Using PBEsol+SOC in VASP 6.6.1, I worked out the volume per atom and density of states near the Fermi level for 6 crystals that contain niobium, and these calculated values make up the table below. Unlike the other columns, the mean atomic mass comes straight from the formula rather than from the calculations.

| crystal | volume per atom (Å³) | mean atomic mass (u) | DOS within 0.2 eV of the Fermi level (states/eV per atom) |
|---|---|---|---|
| NbAlC2 (P-6m2) | 10.69 | 36 | 0.1 |
| NbN (WC type) | 10.84 | 53 | 0.1 |
| NbWC2 (P-6m2) | 10.84 | 75 | 0.5 |
| NbMo3 (Fm-3m) | 15.85 | 95 | 0.5 |
| HfNbC2 (P-6m2) | 12.09 | 74 | 0.7 |
| TaNbC2 (P-6m2) | 11.42 | 74 | 0.8 |

On the whole, crystals with a larger volume per atom also have a higher mean atomic mass, although the pattern is not perfect. HfNbC2 goes against this. Its volume per atom is larger than that of NbWC2 (12.09 Å³ against 10.84 Å³), yet its mean atomic mass is lower (74 u against 75 u). NbAlC2 and NbWC2 have almost the same volume per atom (10.69 Å³ and 10.84 Å³), but their mean atomic mass differs clearly, at 36 u and 75 u. Looking at the volume per atom, the two ends of the range are NbMo3 at 15.85 Å³ and NbAlC2 at 10.69 Å³.